All of the numbers in the following table come from calculations with LDA, run in FLEUR. They give the Drude plasma energy, basal-plane product of resistivity and mean free path and density of states near the Fermi level of 7 crystals of two elements. It is important to know that the atomic positions and cell shapes came from an earlier relaxation with PBEsol.

| crystal | structure | Drude plasma energy (eV) | basal-plane product of resistivity and mean free path (×10⁻¹⁶ Ω m²) | DOS within 0.2 eV of the Fermi level (states/eV per atom) |
|---|---|---|---|---|
| ZrH2 | I4/mmm | 3.75 | 19.85 | 0.19 |
| MoC | WC type | 4.28 | 15.16 | 0.21 |
| AlCu | WC type | 6.32 | 12.54 | 0.24 |
| AgAu | P4/mmm | 8.34 | 9.15 | 0.29 |
| TiAl | P4/mmm | 4.92 | 8.00 | 0.91 |
| NbRh | P4/mmm | 7.74 | 5.66 | 0.81 |
| NiW | P4/mmm | 6.56 | 5.33 | 0.91 |

If we sort the table by basal-plane product of resistivity and mean free path, ZrH2 comes out on top with 19.85 ×10⁻¹⁶ Ω m², and NiW sits at the bottom with 5.33 ×10⁻¹⁶ Ω m². There is a clear inverse trend between the basal-plane product of resistivity and mean free path and the density of states near the Fermi level. On the whole, the crystals with a larger basal-plane product of resistivity and mean free path show a lower density of states near the Fermi level. We should not expect the rule to hold for every pair. For TiAl and NbRh, the basal-plane product of resistivity and mean free path values are 8.00 ×10⁻¹⁶ Ω m² and 5.66 ×10⁻¹⁶ Ω m², so TiAl has the larger one, but the density of states near the Fermi level values are 0.91 states/eV per atom and 0.81 states/eV per atom, and the density of states near the Fermi level of TiAl is higher.